### A computational survey of density of states near the Fermi level and formation energy in crystals of space group R-3m that contain gold

Using GPAW at the PBEsol level, I obtained the density of states near the Fermi level and formation energy for 16 crystals of space group R-3m that contain gold, as tabulated below.

| crystal | DOS within 0.2 eV of the Fermi level (states/eV per atom) | formation energy (eV/atom) |
|---|---|---|
| InAuO2 | 0.168 | -0.99 |
| Zn4CdAu2Pd | 0.263 | -0.25 |
| AgAu | 0.273 | -0.05 |
| NaAu4Bi2 | 0.281 | -0.06 |
| AlGaAu | 0.283 | -0.36 |
| LiAu | 0.299 | -0.38 |
| CdAu | 0.301 | -0.12 |
| ZnAu | 0.307 | -0.15 |
| Li4AlAgAu2 | 0.316 | -0.36 |
| BeAu | 0.319 | 0.03 |
| MgAu | 0.331 | -0.36 |
| InAu | 0.357 | -0.16 |
| LuYAu6 | 0.415 | -0.67 |
| Ni4CuAuSn2 | 0.511 | -0.16 |
| Lu4Ag2AuPt | 0.534 | -0.70 |
| Lu4Ag2AuIr | 0.566 | -0.62 |

Of all entries, BeAu has the highest formation energy (0.03 eV/atom) and InAuO2 the lowest (-0.99 eV/atom). No consistent trend links the density of states near the Fermi level to the formation energy among these crystals.